### Table of work function, density of states near the Fermi level, surface energy and mean nearest-neighbour distance for a set of films that contain silicon

The following table gives calculated values for 14 films that contain silicon. The work function, density of states near the Fermi level, surface energy and mean nearest-neighbour distance were computed with r2SCAN, and all runs were performed with the unnamed plane-wave code.

| crystal | crystal structure | film | work function (eV) | DOS within 0.2 eV of the Fermi level (states/eV per atom) | surface energy (J/m²) | mean nearest-neighbour distance (Å) |
|---|---|---|---|---|---|---|
| MgSi(010) | P-1 | 17.3 Å | 3.06 | 0.248 | 0.77 | 2.562 |
| CoSi2(111) | fluorite | 6.2 Å | 5.29 | 0.555 | 1.61 | 2.274 |
| NiPtSi2(010) | Pmc2_1 | 5.9 Å | 4.77 | 0.617 | 2.16 | 2.299 |
| Ni3Si(311) | Cu3Au type | 4.2 Å | 4.90 | 0.901 | 2.37 | 2.239 |
| NiPdSi2(010) | Pmn2_1 | 21.5 Å | 4.86 | 0.331 | 1.80 | 2.335 |
| NbSiC2(10-10) | P6_3mc | 13.7 Å | 3.88 | 0.319 | 1.48 | 1.925 |
| TiSiGe(001) | P2/c | 6.0 Å | 4.74 | 0.605 | 1.69 | 2.494 |
| Si3Ge2SnC2(11-20) | P3m1 | 5.4 Å | 4.82 | 0.308 | 0.88 | 2.056 |
| ThPd2Si2(100) | I4/mmm | 6.3 Å | 4.12 | 0.575 | 1.75 | 2.554 |
| Si3C(11-20) | R3m | 13.2 Å | 4.80 | 0.205 | 0.85 | 1.999 |
| TiSi(010) | Pnma | 5.4 Å | 4.13 | 0.481 | 1.99 | 2.439 |
| Th2SiGe(010) | Pmc2_1 | 17.6 Å | 3.34 | 0.722 | 1.52 | 2.893 |
| NiPdSiGe(010) | Pmc2_1 | 11.9 Å | 4.25 | 0.432 | 1.70 | 2.352 |
| Zr3Si(110) | P4_2/n | 7.7 Å | 3.38 | 0.922 | 1.83 | 2.765 |

Among all entries, the surface energy is highest for Ni3Si(311), with 2.37 J/m², and lowest for MgSi(010), with 0.77 J/m². Crystals with a higher surface energy tend to have a higher density of states near the Fermi level as well, although the relation is not strict. One departure from the trend concerns NiPdSi2(010) and Th2SiGe(010). With a surface energy of 1.80 J/m², NiPdSi2(010) lies above Th2SiGe(010) at 1.52 J/m², but its density of states near the Fermi level, 0.331 states/eV per atom, is lower than that of Th2SiGe(010), 0.722 states/eV per atom. Averaged over the 3 crystals that contain carbon, the surface energy is 1.07 J/m². For the remaining crystals the mean is 1.74 J/m².